Table of electron affinity and minimum direct gap for films that contain oxygen

Each of the 16 films that contain oxygen in this table has its electron affinity and minimum direct gap given, calculated with HSE06@PBE in GPAW 26.7.0. The crystal structures were relaxed beforehand with PBE, a different method from the one used here.

```
crystal         crystal structure                     film  electron affinity (eV)  minimum direct gap (eV)
ZrGeO4(100)                 I-4m2                    7.7 Å                     3.6                    4.660
ZrHfO4(001)                  P2_1                   10.6 Å                     1.3                    4.131
Ba2PbO4(001)               I4/mmm                   13.4 Å                     2.6                    2.764
AlAuO2(10-10)            P6_3/mmc                    7.6 Å                     4.2                    2.656
ZnO(110)                        –  10 Å, Zn at the surface                     4.8                    2.699
GeSnO4(010)              P2_12_12                   10.2 Å                     5.9                    2.976
HfSn3O8(010)                 Cmmm                   10.3 Å                     5.7                    2.813
Cs2O(11-20)                  R-3m                   10.7 Å                     1.4                    1.862
LaAgO2(11-20)                R-3m                    5.8 Å                     1.6                    3.641
MgSiO3(001)                  C2/m                   11.1 Å                     3.1                    4.321
ZnSiO3(100)                  C2/m                    5.9 Å                     3.7                    4.898
HgAs2O6(11-20)              P-31m                    9.9 Å                     5.1                    3.160
ZrO2(100)                P4_2/mnm                   12.3 Å                     3.1                    5.627
YTaO4(100)                  I-4m2                    8.0 Å                     2.4                    5.825
Al2O3(11-20)                  R-3                    9.7 Å                     3.3                    5.430
ZnSnO3(100)                  C2/m                   10.4 Å                     4.9                    3.305
```

Sorting by electron affinity does not bring the minimum direct gap into any clear order. The minimum direct gap ranges from 1.862 eV for Cs2O(11-20) up to 5.825 eV for YTaO4(100). Split the table: 3 crystals contain zirconium. Their mean minimum direct gap is 4.806 eV, against 3.565 eV for the rest.